Computed lattice thermal conductivity at 300 K, lattice parameter a and density in crystals with the spinel structure

This table summarizes calculated values of lattice thermal conductivity at 300 K, lattice parameter a and density for 7 crystals with the spinel structure. Each value comes from PET-MAD-S 1.6, as implemented in UPET 0.3.1.

```
crystal,lattice thermal conductivity at 300 K (W/(m K)),a (Å),density (g/cm³)
MgIn2S4,6,10.796,4.03
MgAl2Se4,7,10.753,4.21
ZnIn2S4,6,10.633,4.68
MgAl2S4,10,10.194,2.59
CaIn2O4,14,9.272,5.56
MgRh2O4,52,8.547,6.26
MgAl2O4,33,8.077,3.59
```

Crystals with a larger lattice parameter a tend to have a lower lattice thermal conductivity at 300 K. An example of an exception is provided by MgAl2Se4 and ZnIn2S4. The lattice parameter a is larger for MgAl2Se4 (10.753 Å) than for ZnIn2S4 (10.633 Å), but the lattice thermal conductivity at 300 K is higher for MgAl2Se4, at 7 W/(m K) against 6 W/(m K).

A consistent decline in lattice thermal conductivity at 300 K appears down the group in the series MgAl2O4 33 W/(m K), MgAl2S4 10 W/(m K), MgAl2Se4 7 W/(m K). Averaged over the 3 crystals that contain oxygen, the lattice thermal conductivity at 300 K is 33 W/(m K), while the remaining crystals average 7 W/(m K).